Each of the 17 crystals of two elements in the table was calculated with r2SCAN in VASP 6.6.1, and the table gives the resulting volume per atom and bulk modulus.

| crystal | structure | volume per atom (Å³) | bulk modulus (GPa) |
|---|---|---|---|
| RbAu | CsCl type | 34.4 | 16 |
| ThPb3 | Cu3Au type | 29.4 | 64 |
| ThAu | Cmcm | 26.1 | 98 |
| Sc7Ti | P-6m2 | 23.8 | 60 |
| ZnSe | zinc blende | 22.7 | 65 |
| MgS | zinc blende | 22.6 | 61 |
| K2O | antifluorite | 21.6 | 33 |
| NiSe | P4_2/mmc | 18.5 | 94 |
| GaS | rock salt | 17.7 | 77 |
| ZrSi | Cmcm | 17.6 | 149 |
| SrO | rock salt | 17.3 | 94 |
| MnGa2 | P4/mmm | 16.3 | 92 |
| AlPt | R-3m | 14.8 | 192 |
| MnSi2 | P4/mmm | 13.0 | 185 |
| ZrN | rock salt | 12.1 | 265 |
| TaN | WC type | 10.8 | 361 |
| NiO | rock salt | 9.2 | 216 |

- Of all the entries, RbAu reaches the largest volume per atom and NiO the smallest, with 34.4 Å³ and 9.2 Å³ respectively.
- In most pairs of crystals, the one with the higher bulk modulus has the smaller volume per atom.
- A departure from this pattern is seen for ThAu and K2O. Their bulk moduli are 98 GPa and 33 GPa, so ThAu has the higher bulk modulus, but the volumes per atom are 26.1 Å³ and 21.6 Å³, so the volume per atom of ThAu is larger.